For 10 crystals that contain cerium, we report the net spin moment per atom and degree of spin polarisation near the Fermi level as obtained from calculations with PBE, run in GPAW 26.7.0. The column with the mean atomic mass is taken from the formula of each crystal rather than from the calculations. It should be kept in mind that calculations like these cannot tell whether all of the crystals can be made, and some of them have so far existed only on paper.

| crystal | structure | net moment per atom (μB) | mean atomic mass (u) | degree of spin polarisation (%) |
|---|---|---|---|---|
| CeIn5Rh | P4/mmm | 0.09 | 116.73 | 47 |
| CeTi2Sn2Sb | P4mm | 0.13 | 99.17 | 53 |
| CeCuAgGe2 | I-4m2 | 0.14 | 91.36 | 78 |
| CeTi2Ga2Sb | P4mm | 0.14 | 82.84 | 49 |
| CeAsS | P4/nmm | 0.21 | 82.37 | 83 |
| CeAsO | P4/nmm | 0.22 | 77.01 | 75 |
| CeRuPO | P4/nmm | 0.15 | 72.04 | 74 |
| CeTi2Si2Sb | P4mm | 0.14 | 68.96 | 38 |
| LaCeAl2Si2 | Imm2 | 0.15 | 64.86 | 78 |
| CeB2C2 | P4/mbm | 0.10 | 37.15 | 56 |

The net spin moment per atom ranges from 0.09 μB for CeIn5Rh up to 0.22 μB for CeAsO. The net spin moments per atom and degrees of spin polarisation near the Fermi level in the table broadly rise together, so that a crystal with a larger net spin moment per atom usually also has a higher degree of spin polarisation near the Fermi level. One departure from this trend is CeTi2Si2Sb: its net spin moment per atom of 0.14 μB is larger than that of CeB2C2 (0.10 μB), yet its degree of spin polarisation near the Fermi level, 38 %, is lower than the 56 % of CeB2C2.